We use VASP 6.6.1 with LAK to calculate the distance to the site's neighbours and change in volume per atom of 17 point defects in crystals that contain germanium. The table shows the results.

```
crystal,crystal structure,defect,mean distance to neighbours (Å),change in volume (%)
GeSn,zinc blende,25% As,2.774,3.5
Ge,P6_3/mmc,"Sb-doped, cell of 36 atoms",2.699,2.6
Ti3GeC2,P6_3/mmc,25% Sn,3.058,2.2
Ru2SiGe,P4/mmm,25% As,2.600,2.0
Si6Ge5Sn,P3m1,16.7% Ga,2.491,2.0
GeSn3O8,P2,"Sb-doped, cell of 24 atoms",2.027,1.9
PdPt3Si3Ge,Pm,"16.7% As, +1.5% biaxial strain in the (100) plane",2.697,1.9
SiGe,Imm2,"Sn-doped, cell of 32 atoms",2.569,1.7
CoNiSiGe,Pmm2,25% Cu,2.472,1.7
Ge7Sn,P3m1,"Bi-doped, cell of 32 atoms",2.760,1.6
Pt2SiGe,P2_1/m,25% As,2.772,1.6
Si5GeSn2,P3m1,"In-doped, cell of 32 atoms",2.590,1.5
Si5Ge3Sn3C5,Pm,20% B,1.924,1.4
Si2Ge2SnC,P3m1,25% Ga,2.487,1.3
Hf5Ge3,P6_3/mcm,16.7% Al,2.954,0.7
TaGe2,P6_222,16.7% Zn,2.814,-0.1
Si7Ge4Sn,Cm,14.3% P,2.397,-0.8
```

The largest distance to the site's neighbours we find is that of Ti3GeC2 with 25% Sn, 3.058 Å, and the smallest distance to the site's neighbours is that of Si5Ge3Sn3C5 with 20% B, 1.924 Å. In this table, the change in volume per atom and the distance to the site's neighbours show no clear relation. Taking the 8 crystals that contain tin as one group, we obtain a mean distance to the site's neighbours of 2.431 Å. The other crystals give 2.737 Å.